Mean nearest-neighbour distance, elastic constant C13, elastic constant C11 and elastic constant C44 of crystals of two elements

The table lists the mean nearest-neighbour distance, elastic constant C13, elastic constant C11 and elastic constant C44 of 7 crystals of two elements, calculated with LDA in GPAW.

```
crystal         mean nearest-neighbour distance (Å)  C13 (GPa)  C11 (GPa)  C44 (GPa)
BP (P-6m2)                                     1.84       −0.1        428        7.1
ZnS (wurtzite)                                 2.29       51.4        139       30.9
MgS (wurtzite)                                 2.42       47.2         89       17.9
InP (wurtzite)                                 2.52       39.7        121       28.0
CuIr (WC type)                                 2.61      176.2        496       66.6
VAl (P4/mmm)                                   2.62      112.8        340      134.2
HfIr (P4/mmm)                                  2.80      204.8        318       73.1
```

A higher elastic constant C44 mostly goes with a larger mean nearest-neighbour distance in this table. The tendency does not hold for ZnS and MgS: ZnS has the higher elastic constant C44, 30.9 GPa against 17.9 GPa, but a smaller mean nearest-neighbour distance, 2.29 Å against 2.42 Å. Of all the crystals listed, HfIr has the largest mean nearest-neighbour distance (2.80 Å) and BP the smallest (1.84 Å).